The following table holds calculated band gap and ionisation energy for 17 films that contain silver. The unnamed code was used with PBEsol for all of them.

| crystal | crystal structure | film | band gap (eV) | ionisation energy (eV) |
|---|---|---|---|---|
| InCdAgSe3(010) | Cm | 6.4 Å | 1.10 | 5.434 |
| TlAgSe(010) | Pnma | 6.9 Å | 0.75 | 4.737 |
| Na2Ag3Cl5(010) | C2/m | 7.9 Å | 1.95 | 5.310 |
| BaAgSeF(100) | P4/nmm | 4.3 Å | 1.19 | 4.166 |
| AgGaS2(110) | I-42d | 14.0 Å | 1.50 | 5.936 |
| Ag3AsS4(100) | Pmn2_1 | 15.5 Å | 0.81 | 5.638 |
| Ag2SnTe2Se(010) | Cmc2_1 | 20.1 Å | 0.17 | 4.806 |
| BeAg2SnS4(100) | I-4 | 5.6 Å | 1.82 | 5.557 |
| AgSbSe(010) | Pnma | 6.4 Å | 0.61 | 4.907 |
| Ag2HgGeSe4(100) | I-42m | 8.8 Å | 0.53 | 5.589 |
| AlAgHg2S4(100) | I-42m | 8.6 Å | 1.53 | 6.260 |
| Na3Ag2Cl5(010) | Immm | 8.3 Å | 2.05 | 5.132 |
| In2CuAgS4(100) | I-4 | 11.2 Å | 0.99 | 5.130 |
| InAgS2(100) | Pna2_1 | 10.5 Å | 0.81 | 5.706 |
| Mg2AlAgS4(100) | I-42m | 5.7 Å | 1.71 | 6.104 |
| KAgSiO3(001) | C2/c | 10.0 Å | 2.15 | 3.966 |
| BaAgP(11-20) | P6_3/mmc | 11.1 Å | 0.28 | 3.424 |

No crystal in the table has an ionisation energy above that of AlAgHg2S4(100), which is 6.260 eV. No crystal has one below that of BaAgP(11-20), which is 3.424 eV. Compare the ionisation energy with the band gap. No clear pattern appears. Compare Na3Ag2Cl5(010) with In2CuAgS4(100). The ionisation energy is almost equal, 5.132 eV against 5.130 eV. The band gap is not, 2.05 eV against 0.99 eV. Group the crystals by whether they contain sulfur. There are 7 that do, with a mean ionisation energy of 5.762 eV. The others have a mean ionisation energy of 4.747 eV.